Here we compare 6 crystals of four elements. For each, the table gives the minimum direct gap, mean nearest-neighbour distance, Poisson's ratio and effective electron mass. These were calculated with GFN1-xTB, using tblite.

\begin{tabular}{lrrrrr}
\hline
crystal & structure & minimum direct gap (eV) & mean nearest-neighbour distance (Å) & Poisson's ratio & electron mass (mₑ) \\
\hline
Si4GePbN8 & I-4 & 2.441 & 1.7899 & 0.2913 & 0.851 \\
HfSi4GeN8 & I-4 & 2.221 & 1.7803 & 0.3419 & 1.197 \\
HfSi4GeN8 & F-43m & 1.798 & 1.9327 & 0.2709 & 0.410 \\
AlB4As4N & R3m & 1.141 & 1.9391 & 0.2122 & 0.358 \\
B8SbAsP6 & Amm2 & 1.657 & 1.9901 & 0.1806 & 0.482 \\
W2Mo2TeS7 & P3m1 & 0.724 & 2.4548 & 0.2610 & 0.887 \\
\hline
\end{tabular}

The Poisson's ratio is highest for HfSi4GeN8 (I-4) (0.3419). It is lowest for B8SbAsP6 (0.1806). The Poisson's ratio and the mean nearest-neighbour distance tend to move in opposite directions. A higher Poisson's ratio mostly comes with a smaller mean nearest-neighbour distance. One exception is W2Mo2TeS7 against AlB4As4N. W2Mo2TeS7 has the higher Poisson's ratio (0.2610 against 0.2122). Yet its mean nearest-neighbour distance is larger: 2.4548 Å against 1.9391 Å. Among the crystals that contain germanium, 3 in all, the mean Poisson's ratio is 0.3014. Among the remaining ones it is 0.2179.